In the table that follows, 15 crystals that contain manganese are listed together with their maximum atomic spin moment, volume per atom and density. These values were not measured but calculated, with PBEsol in GPAW.

```
crystal    structure  max. spin moment of an atom (μB)  volume per atom (Å³)  density (g/cm³)
MnS         wurtzite                              4.17                21.250              3.4
MnGa2S4          I-4                              4.05                21.221              3.6
MnZnTe2       P4/mmm                              3.81                22.443              6.9
MnFe2BiO6         R3                              3.75                11.353              6.9
MnHg       CsCl type                              3.56                17.142             12.4
Li3LaMn2      P6/mmm                              3.35                18.790              4.0
MnCu2PbS4      I-42m                              3.06                20.148              5.3
MnPb           P2_13                              3.06                19.226             11.3
MnCo6Pt        Fm-3m                              2.61                11.314             11.1
MnGa2Co       I4/mmm                              2.54                12.400              8.5
NaLiMn4S8      F-43m                              2.45                17.437              3.4
CaMnFeAs2      I-4m2                              2.09                16.779              6.0
NbMnTlCo       F-43m                              2.05                14.799             11.5
MnFe3           R-3m                              2.04                10.872              8.5
ZrMnSi2       Pmn2_1                              1.10                14.282              5.9
```

Where the maximum atomic spin moment was larger, the volume per atom was mostly larger too. An exception was found in MnFe2BiO6 and NaLiMn4S8. Although the maximum atomic spin moment was larger for MnFe2BiO6 (3.75 μB) than for NaLiMn4S8 (2.45 μB), the volume per atom of MnFe2BiO6 was smaller: 11.353 Å³ against 17.437 Å³. Among the crystals of the table, MnS had the largest maximum atomic spin moment, at 4.17 μB, and ZrMnSi2 the smallest, at 1.10 μB. The maximum atomic spin moment of MnZnTe2, 3.81 μB, lay close to that of MnFe2BiO6, 3.75 μB. Their volume per atom, on the other hand, was clearly different: 22.443 Å³ against 11.353 Å³.